I ran rVV10 calculations in the unnamed plane-wave code for 16 point defects in crystals that contain sulfur and collected their distance to the site's neighbours and substitution energy in the table below.

```
crystal	crystal structure	defect	mean distance to neighbours (Å)	substitution energy (eV)
TaS2	R-3m	O-doped, cell of 24 atoms	2.11	-1.8
WS2	P6_3/mmc	Mg-doped, cell of 24 atoms	2.51	2.8
SnS2	P6_3mc	Be-doped, cell of 24 atoms	2.56	0.4
Bi4Sb2Te8S	C2/m	Sn-doped, cell of 30 atoms	3.14	0.1
NbS2	P6_3/mmc	V-doped, cell of 24 atoms	2.44	0.6
HfS2	CdI2 type	Zn-doped, cell of 27 atoms	2.58	5.4
Sb2S3	Pnma	Pb-doped, cell of 40 atoms	2.88	0.2
Sb2AsS2	C2/m	Al-doped, cell of 30 atoms	2.61	0.6
WMoTe2S2	P-6m2	Cr-doped, −1.6% biaxial strain in the (0001) plane, cell of 24 atoms	2.40	0.9
As2S3	P2_1/c	Bi-doped, cell of 40 atoms	2.64	-0.2
MoS2	P6_3/mmc	Pt-doped, cell of 24 atoms	2.48	4.3
GaTlSeS	P-6m2	As-doped, cell of 32 atoms	2.51	1.2
Bi2S2O	Cmme	Sb-doped, cell of 30 atoms	3.03	2.2
GaS	P6_3/mmc	Te-doped, cell of 32 atoms	2.63	1.2
PdSeS	P2_1/c	Sb-doped, cell of 24 atoms	2.59	0.0
PdS2	Pbca	Br-doped, cell of 24 atoms	2.66	0.8
```

Within this table, the substitution energy does not follow the distance to the site's neighbours in either direction. The distance to the site's neighbours ranges from 2.11 Å for O-doped TaS2 to 3.14 Å for Sn-doped Bi4Sb2Te8S. V-doped NbS2 and Pt-doped MoS2 have nearly the same distance to the site's neighbours (2.44 Å and 2.48 Å) but clearly different substitution energies (0.6 eV and 4.3 eV). Mean distance to the site's neighbours: 2.88 Å for the 3 crystals that contain antimony, 2.55 Å for the others. The defects are neutral, and their energies are for atoms exchanged with the pure elements.